Calculated formation energy and minimum direct gap of crystals that contain indium

Here we collect calculated values of the formation energy and minimum direct gap for 16 crystals that contain indium. Every value comes from LDA calculations run in CP2K.

| crystal | formation energy (eV/atom) | minimum direct gap (eV) |
|---|---|---|
| Y2GaInO6 (P-6m2) | -2.939 | 2.7 |
| ScAl2In2N5 (C2/m) | -0.997 | 2.0 |
| Al3In2BN6 (Cm) | -0.997 | 1.8 |
| ScAl2InS6 (Cm) | -1.280 | 1.5 |
| Al2GaInP4 (Pmm2) | -0.471 | 1.5 |
| ScInCdO4 (R3m) | -2.305 | 1.3 |
| Al3GaInN5 (R3m) | -1.182 | 1.2 |
| Al2Ga3InP6 (P3m1) | -0.443 | 1.1 |
| ScAl2InSe6 (Cm) | -0.938 | 1.0 |
| AlGa2InAs2P2 (Pm) | -0.350 | 0.9 |
| ScIn2BN4 (P3m1) | -0.498 | 0.8 |
| InBN2 (Amm2) | -0.253 | 0.7 |
| AlGaInAs3 (Imm2) | -0.330 | 0.5 |
| Al2InBP4 (R3m) | -0.231 | 0.3 |
| AlInSbAs (Pmm2) | -0.219 | 0.3 |
| GaInAsP (P3m1) | -0.267 | 0.2 |

There is a tendency, rather than a strict rule, for a larger minimum direct gap to accompany a lower formation energy. Compare ScAl2In2N5 with ScInCdO4. The minimum direct gap is 2.0 eV for ScAl2In2N5 and 1.3 eV for ScInCdO4, so ScAl2In2N5 has the larger minimum direct gap, but its formation energy is higher: -0.997 eV/atom against -2.305 eV/atom. Averaged over the 4 crystals that contain arsenic, the minimum direct gap is 0.5 eV. For the remaining crystals it is 1.3 eV.